## Calculated values of shear modulus, electron mean free path at 300 K and bulk modulus for crystals of two elements

The following table collects the calculated shear modulus, electron mean free path at 300 K and bulk modulus of 16 crystals of two elements. The calculations were carried out in the unnamed plane-wave code at the PBEsol level.

```
crystal           shear modulus (GPa)  electron mean free path at 300 K (nm)  bulk modulus (GPa)
Mo2N (P-31m)                    138.0                                    2.4              322.81
Nb3Ir (Pm-3n)                   108.2                                    3.9              239.48
W2C (Pnnm)                      182.3                                    4.3              355.85
LiLu (CsCl type)                 22.7                                    4.9               35.03
Ta3Mo (P4/mmm)                   59.9                                    5.1              223.58
NiW (P4/mmm)                    112.5                                    5.7              284.91
Pd5Pt3 (R-3m)                    67.3                                    6.4              237.49
Zr3C2 (P-3m1)                    64.3                                    7.3              149.72
InPd7 (Fm-3m)                    54.9                                    7.3              189.45
ZrAg (P4/nmm)                    53.7                                    9.2              122.04
AlMo (Cmmm)                      84.2                                    9.3              189.87
PtSn2 (fluorite)                 27.0                                   13.7              105.93
W3Mo (P4/mmm)                   148.9                                   15.6              312.78
TaMo2 (P-3m1)                   106.5                                   18.0              257.28
GaCu7 (Fm-3m)                    61.8                                   23.9              160.33
OsSi (CsCl type)                141.8                                   40.6              311.58
```

Within this table, the electron mean free path at 300 K and the bulk modulus show no clear relation. The longest electron mean free path at 300 K in the table belongs to OsSi, with 40.6 nm, and the shortest to Mo2N, with 2.4 nm.